We computed the work function and density of states near the Fermi level of 15 films with (001) faces with PBE+rVV10L in VASP. The values are listed below. Before these calculations, the structures were relaxed with a different method, PBEsol.

```
crystal        crystal structure                     film  work function (eV)  DOS within 0.2 eV of the Fermi level (states/eV per atom)
ZrN(001)               rock salt                   20.5 Å                 2.3                                                       0.35
TiTaSi(001)                    –   7 Å, Ta at the surface                 4.7                                                       1.13
SrRuO3(001)                 Pnma                    8.3 Å                 4.5                                                       0.87
CoNi4Si5(001)                  –  14 Å, Co at the surface                 4.6                                                       0.31
Co2P(001)                   Pnma                   13.1 Å                 4.9                                                       1.20
NiSi(001)                      –  14 Å, Ni at the surface                 4.5                                                       0.40
RhO2(001)                 rutile                    7.7 Å                 5.4                                                       0.88
CaSi(001)                   Cmcm                    3.9 Å                 2.9                                                       1.22
Ni4PdSi5(001)                  –  14 Å, Pd at the surface                 4.6                                                       0.33
Ta(001)                    Pm-3n                    8.5 Å                 3.8                                                       1.46
Ir(001)                      fcc                   17.3 Å                 5.7                                                       0.95
ScN(001)               rock salt                    8.9 Å                 3.6                                                       0.02
LaC2(001)                 I4/mmm                   13.1 Å                 4.1                                                       0.34
ZrSi2(001)                  Cmcm                   11.0 Å                 4.3                                                       0.28
W(001)                         –    8 Å, W at the surface                 4.4                                                       0.82
```

The density of states near the Fermi level does not follow the work function in any obvious way here. If the table is split into the 3 crystals that contain nickel and the others, the mean density of states near the Fermi level is 0.35 states/eV per atom for the first group and 0.79 states/eV per atom for the second. At the two ends of the range in density of states near the Fermi level are Ta(001), with 1.46 states/eV per atom, and ScN(001), with 0.02 states/eV per atom.